# Calculated maximum atomic spin moments of crystals of space group C2/m

We calculated the maximum atomic spin moments of 13 crystals of space group C2/m with r2SCAN, using VASP 6.6.1, and collected the results in the table below. Before the calculations, each structure was relaxed with PBEsol. No calculation was needed for the mean atomic mass. It is fixed by each formula.

| crystal | max. spin moment of an atom (μB) | mean atomic mass (u) |
|---|---|---|
| Ti2CrN3 | 2.374 | 31.63 |
| Na2RuO3 | 1.450 | 32.51 |
| Ti2TaNbO8 | 0.487 | 41.47 |
| Zr5VN6 | 1.998 | 49.26 |
| WMoO5 | 0.907 | 51.40 |
| Fe5Ni2 | 2.762 | 56.66 |
| Fe3Ni2 | 2.790 | 56.98 |
| MnCoNi2 | 3.367 | 57.81 |
| Co5Ru | 1.927 | 65.96 |
| Fe6Co4NiPt | 2.975 | 68.71 |
| Hf4Cr3N7 | 3.069 | 69.14 |
| MnBi2Se4 | 4.357 | 112.68 |
| TaMnSi2Pb2 | 3.974 | 117.74 |

MnBi2Se4 has the largest maximum atomic spin moment in the table, at 4.357 μB. Ti2TaNbO8 has the smallest maximum atomic spin moment, at 0.487 μB. Ordering the crystals by rising mean atomic mass puts them roughly in order of rising maximum atomic spin moment too. WMoO5 and Ti2CrN3 run the other way. The mean atomic mass of WMoO5, at 51.40 u, is higher than the 31.63 u of Ti2CrN3, yet the maximum atomic spin moment of WMoO5 is smaller, at 0.907 μB against 2.374 μB. Co5Ru and Fe5Ni2 are another exception. Co5Ru has the higher mean atomic mass (65.96 u against 56.66 u), yet its maximum atomic spin moment is smaller than that of Fe5Ni2: 1.927 μB against 2.762 μB.